Here we collect calculated volume per atom, net spin moment per atom and formation energy for 10 crystals of space group C2/m. The calculations used PBE+U and were run in VASP.

| crystal | volume per atom (Å³) | net moment per atom (μB) | formation energy (eV/atom) |
|---|---|---|---|
| Li4ScMn3O8 | 9.70 | 0.250 | -2.43 |
| Li3VCo3O8 | 9.04 | 0.067 | -1.86 |
| VCo2Ag3O6 | 11.73 | 0.000 | -1.27 |
| BaMn2CoO6 | 11.77 | 0.900 | -2.03 |
| K4Co2NiO6 | 17.29 | 0.000 | -1.48 |
| Ca2Eu2In3Ge4 | 25.94 | 0.000 | -0.51 |
| LuCr3Fe4O12 | 10.61 | 0.150 | -2.02 |
| Cs2Rb4Mn2O5 | 25.86 | 0.000 | -1.46 |
| Fe6PtO8 | 14.65 | 0.000 | -1.28 |
| Ba2SrMn6O15 | 12.16 | 0.750 | -2.18 |

Compare BaMn2CoO6 and LuCr3Fe4O12. Their formation energies are almost equal, -2.03 eV/atom and -2.02 eV/atom, while the net spin moment per atom is 0.900 μB for BaMn2CoO6 and 0.150 μB for LuCr3Fe4O12. The formation energy and the net spin moment per atom tend to move in opposite directions here: a higher formation energy usually comes with a smaller net spin moment per atom.

Compare BaMn2CoO6 with Li4ScMn3O8. Although BaMn2CoO6 has the higher formation energy (-2.03 eV/atom versus -2.43 eV/atom), its net spin moment per atom of 0.900 μB is larger than the 0.250 μB of Li4ScMn3O8. Averaged over the 4 crystals that contain manganese, the net spin moment per atom is 0.475 μB. For the remaining crystals the mean is 0.036 μB. A word of caution: calculations like these cannot show whether all of these crystals can be made, and a few of them exist only on paper.